# Mean nearest-neighbour distances computed for a set of crystals that contain hafnium

The mean nearest-neighbour distances given here for 15 crystals that contain hafnium are results of PBEsol calculations run in VASP. The mean atomic mass follows from the chemical formula alone.

| crystal | mean nearest-neighbour distance (Å) | mean atomic mass (u) |
|---|---|---|
| HfTiAg3 (P4mm) | 2.810 | 110.0 |
| HfSn3Se8 (R-3m) | 2.689 | 97.2 |
| HfSi4GeSb8 (I-4) | 2.634 | 95.5 |
| ZrHfTiPdSi4 (Pm) | 2.521 | 67.0 |
| HfSnPb2S6 (Amm2) | 2.498 | 90.4 |
| Hf5NbN6 (C2/m) | 2.216 | 89.1 |
| Ba3SrHf2O8 (Amm2) | 2.210 | 70.3 |
| Hf3TiN4 (P-6m2) | 2.208 | 79.9 |
| CaSc2HfO6 (P4/mmm) | 2.115 | 40.4 |
| HfV2WN4 (P3m1) | 2.112 | 65.0 |
| Hf3SnO8 (P2) | 2.030 | 65.2 |
| ZrHfTiSiO8 (I-4) | 1.817 | 39.5 |
| HfSi2Ge2Sn3O16 (C2) | 1.786 | 41.3 |
| HfSi4PbN8 (Pm) | 1.785 | 43.6 |
| HfSi2SnO8 (I-4) | 1.737 | 40.1 |

Most crystals with a larger mean nearest-neighbour distance also show a higher mean atomic mass. Compared with Hf5NbN6, ZrHfTiPdSi4 goes against the tendency. Its mean nearest-neighbour distance is larger (2.521 Å against 2.216 Å), but its mean atomic mass is lower (67.0 u against 89.1 u). CaSc2HfO6 and Hf3SnO8 also depart from the tendency. Although CaSc2HfO6 has the larger mean nearest-neighbour distance of the two (2.115 Å against 2.030 Å), its mean atomic mass of 40.4 u is lower than the 65.2 u found for Hf3SnO8. The values of mean nearest-neighbour distance span from 2.810 Å for HfTiAg3 down to 1.737 Å for HfSi2SnO8. The calculations say nothing about whether each crystal can actually be made. Several of them are hypothetical.